Elastic constant C33, elastic constant C13, density and elastic constant C11 for a set of crystals of space group I4/mmm

This table holds 20 crystals of space group I4/mmm. For each one it gives the elastic constant C33, elastic constant C13, density and elastic constant C11, as calculated with MACE-MPA-0 in MACE.

| crystal | C33 (GPa) | C13 (GPa) | density (g/cm³) | C11 (GPa) |
|---|---|---|---|---|
| CaS2 | 35.0 | −3 | 2.291 | 98 |
| NaLaBi | 53.0 | 15 | 5.699 | 43 |
| Sr8Sb4H2O | 88.7 | 16 | 4.596 | 75 |
| SrCaSb | 80.3 | 17 | 3.970 | 58 |
| SrMnPbBi | 41.5 | 20 | 7.703 | 51 |
| Cd5Se4O | 78.0 | 36 | 6.755 | 97 |
| KFe2Sb2 | 74.1 | 36 | 5.735 | 45 |
| InNiSn | 152.2 | 42 | 8.032 | 107 |
| ZrMn4Al8 | 178.7 | 44 | 4.640 | 254 |
| Sc2Ga2As3N | 168.5 | 51 | 5.362 | 171 |
| ThAl8Fe4 | 276.1 | 57 | 5.710 | 252 |
| MoSn2 | 143.7 | 76 | 9.434 | 131 |
| Ga2InC2 | 148.0 | 76 | 6.727 | 220 |
| Ta2AlRuPb4O12 | 245.0 | 116 | 9.633 | 275 |
| Mn2Al | 186.9 | 127 | 6.491 | 249 |
| AlCu5Au2 | 155.6 | 128 | 11.091 | 212 |
| Ni3Cu4 | 209.6 | 133 | 8.858 | 271 |
| Co4Pd | 260.5 | 162 | 9.541 | 328 |
| Fe2CoNi2 | 239.1 | 164 | 8.294 | 190 |
| Zr2MoN3 | 440.9 | 165 | 7.590 | 423 |

In most cases, a crystal with a higher density also has a higher elastic constant C13. This is a tendency, not a law. ThAl8Fe4 and SrMnPbBi are a counterexample. With 7.703 g/cm³ against 5.710 g/cm³, SrMnPbBi has the higher density. But its elastic constant C13 is lower: 20 GPa, against 57 GPa for ThAl8Fe4. Split the table in two. The 3 crystals that contain antimony have a mean density of 4.767 g/cm³. The remaining ones average 7.285 g/cm³.